### Calculated shear modulus and Debye temperature of crystals of space group Pm that contain phosphorus

We calculate the shear modulus and Debye temperature of 11 crystals of space group Pm that contain phosphorus with SevenNet-0, using SevenNet, and collect the values in the table below.

| crystal | shear modulus (GPa) | elastic Debye temperature (K) |
|---|---|---|
| In4Sb2AsP | 11.83 | 158.67 |
| In8Sb3As2P3 | 13.72 | 174.41 |
| In6Sb2AsP3 | 15.52 | 188.14 |
| Al2Ga2Sb3P | 18.64 | 226.38 |
| In8As5P3 | 20.16 | 217.56 |
| AlGaSbP | 21.80 | 261.89 |
| Al6Sb2AsP3 | 27.67 | 334.00 |
| Al2Ga2SbP3 | 29.39 | 330.10 |
| Al3GaAs2P2 | 34.69 | 378.80 |
| B6Sb2AsP3 | 49.11 | 448.73 |
| TaNbAsP | 61.24 | 334.13 |

Crystals with a higher Debye temperature tend to have a higher shear modulus as well, though the relation is not strict. Compared with In8As5P3, Al2Ga2Sb3P has a higher Debye temperature, 226.38 K against 217.56 K, but a shear modulus that is lower, 18.64 GPa against 20.16 GPa. The 4 crystals that contain indium have a mean shear modulus of 15.31 GPa, the others a mean of 34.65 GPa. The shear modulus ranges from 11.83 GPa for In4Sb2AsP to 61.24 GPa for TaNbAsP. With 334.00 K and 334.13 K, the Debye temperature of Al6Sb2AsP3 and TaNbAsP is almost equal, while the shear modulus is 27.67 GPa for Al6Sb2AsP3 and 61.24 GPa for TaNbAsP.